Band gap, surface energy and electron affinity across films with (010) faces

For 8 films with (010) faces, band gap, surface energy and electron affinity were calculated with PBEsol using VASP 6.6.1. The results are tabulated below.

| crystal | crystal structure | film | band gap (eV) | surface energy (J/m²) | electron affinity (eV) |
|---|---|---|---|---|---|
| ScAlN2(010) | Pmmn | 8.7 Å | 1.023 | 1.170 | 3.00 |
| ZrHfO4(010) | P2_1/m | 3.4 Å | 4.264 | 1.067 | 2.98 |
| HfTiO4(010) | Pc | 4.7 Å | 3.812 | 1.022 | 4.01 |
| ScInCu2O4(010) | C2/m | 6.5 Å | 0.938 | 0.975 | 3.73 |
| Al2InSbAs2(010) | Imm2 | 8.5 Å | 0.516 | 0.633 | 4.19 |
| AgBi2S3Br(010) | P2_1/m | 10.0 Å | 1.103 | 0.440 | 4.17 |
| CuAgSnSe3(010) | Cm | 4.1 Å | 0.599 | 0.315 | 4.53 |
| Pb4Te2SeS(010) | C2/m | 4.4 Å | 1.324 | 0.260 | 3.43 |

Where the electron affinity is larger, the band gap is mostly smaller. Against this tendency, HfTiO4(010) has a larger electron affinity than ScAlN2(010) (4.01 eV against 3.00 eV) and still a larger band gap (3.812 eV against 1.023 eV). The band gap ranges from 0.516 eV for Al2InSbAs2(010) to 4.264 eV for ZrHfO4(010). With almost equal electron affinity, 3.00 eV for ScAlN2(010) and 2.98 eV for ZrHfO4(010), the two differ clearly in band gap: 1.023 eV against 4.264 eV.